# Worked example on crystals that contain oxygen: minimum direct gaps

We calculated the minimum direct gaps for 13 crystals that contain oxygen with TPSS in VASP. The results are given in the table. All crystal structures had been relaxed beforehand with LDA. The mean atomic mass in the table was not a result of the calculations but followed directly from the formula.

```
crystal    structure  minimum direct gap (eV)  mean atomic mass (u)
Mg3ZnO4        Pm-3m                    3.867                    25
Cs4WTeO6          P3                    2.498                    78
SiGeSnO6          P2                    3.360                    35
SnO2        fluorite                    2.090                    50
BaSrHf2O6      Fm-3m                    3.839                    68
Sr2LaNbO6       Amm2                    2.194                    50
TaGaO4            P1                    4.370                    52
Li2HfMoO6        R-3                    2.544                    38
HfSiO4        I4_1md                    3.524                    45
HfWO5         Pmn2_1                    0.789                    63
WSiGeO6           P2                    1.121                    42
MgZnO2         P-4m2                    2.095                    30
TaGaO4        P3_121                    5.155                    52
```

In this set, the minimum direct gap ranged from 0.789 eV for HfWO5 to 5.155 eV for TaGaO4 (P3_121). Sorting the crystals by mean atomic mass left their minimum direct gap values in no recognisable order. The 3 crystals that contain tungsten had a mean minimum direct gap of 1.469 eV, against 3.304 eV for the rest.